## Data set: Poisson's ratio, elastic constant C12 and elastic constant C44 of crystals of space group I-42d

For each of 13 crystals of space group I-42d, the file records the Poisson's ratio, elastic constant C12 and elastic constant C44 as calculated with PBEsol using VASP.

| crystal | Poisson's ratio | C12 (GPa) | C44 (GPa) |
|---|---|---|---|
| LiInTe2 | 0.33 | 19.95 | 14.9 |
| Mg2TeS | 0.36 | 40.79 | 22.0 |
| TlCuTe2 | 0.33 | 39.46 | 23.2 |
| MgZnSe2 | 0.34 | 47.64 | 29.1 |
| MgPbP2 | 0.32 | 44.26 | 31.4 |
| BeSnSb2 | 0.25 | 38.73 | 37.7 |
| GaCuSe2 | 0.31 | 57.97 | 42.1 |
| ZnSnAs2 | 0.28 | 47.27 | 42.1 |
| AlCuS2 | 0.33 | 74.05 | 49.6 |
| CuSbN2 | 0.37 | 123.97 | 56.5 |
| Mg2GeO4 | 0.29 | 72.21 | 59.9 |
| Si2SnC | 0.25 | 64.01 | 94.3 |
| MgSnN2 | 0.30 | 103.79 | 95.9 |

Crystals with a higher elastic constant C12 generally also have a higher elastic constant C44, although the pattern is not without exceptions. One counter-example is Mg2TeS, whose elastic constant C12 of 40.79 GPa is higher than the 38.73 GPa of BeSnSb2. Even so, its elastic constant C44 is lower, at 22.0 GPa compared with 37.7 GPa. The values of elastic constant C12 span from 19.95 GPa (LiInTe2) up to 123.97 GPa (CuSbN2).